Calculated ionisation energy and minimum direct gap of single layers

For 16 single layers we calculated the ionisation energy and minimum direct gap with LDA, using GPAW 26.7.0. The results are collected in the table below. The structures were not relaxed in this step but had already been optimised with rev-vdW-DF2.

```
crystal	ionisation energy (eV)	minimum direct gap (eV)
Ge2Bi3SbTe8	5.4	0.990
CdSnP2S6	5.8	2.074
SnTe	4.6	0.854
TlAuI4	5.9	0.611
Ge2IN	5.4	0.933
BN	6.1	4.479
PtS2	6.6	1.820
MgCl2	8.4	5.809
GaSBr	6.6	1.418
P	6.2	2.083
BSb	4.8	0.334
CoIrCl6	6.5	0.971
BAs	5.1	0.777
PdS2	5.8	1.563
SnPbBr4	6.8	2.562
MoSe2	5.6	1.496
```

At 5.809 eV, the minimum direct gap of MgCl2 is the largest in the set. The smallest value, 0.334 eV, belongs to BSb. The ionisation energy and the minimum direct gap broadly increase together across the table. The comparison of TlAuI4 with Ge2Bi3SbTe8 runs counter to this trend. Although TlAuI4 has the higher ionisation energy of the two (5.9 eV against 5.4 eV), its minimum direct gap is smaller (0.611 eV against 0.990 eV). A similar ionisation energy does not imply a similar minimum direct gap: BN and P, at 6.1 eV and 6.2 eV, have minimum direct gaps of 4.479 eV and 2.083 eV respectively.